MACE was used with MACE-MPA-0 for all entries. The table holds lattice parameter b, lattice parameter c and volume per atom. It covers 7 crystals of space group Pmmn that contain boron.

| crystal | b (Å) | c (Å) | volume per atom (Å³) |
|---|---|---|---|
| RuB2 | 4.546 | 4.0986 | 8.89 |
| OsB2 | 4.557 | 4.0711 | 8.97 |
| ScBO3 | 5.128 | 6.1114 | 10.80 |
| InBO3 | 5.206 | 6.2106 | 11.57 |
| InBN2 | 6.314 | 5.6555 | 12.64 |
| RbNa2BO3 | 6.188 | 5.6349 | 14.28 |
| CsNa2BO3 | 6.362 | 5.7045 | 15.16 |

There is a trend here. Where the volume per atom is larger, the lattice parameter b is mostly larger as well. Not every pair fits. RbNa2BO3 has the larger volume per atom, 14.28 Å³ compared with 12.64 Å³ for InBN2. Its lattice parameter b, 6.188 Å, is smaller than the 6.314 Å of InBN2. CsNa2BO3 has the largest lattice parameter b in the table, at 6.362 Å. RuB2 has the smallest, at 4.546 Å.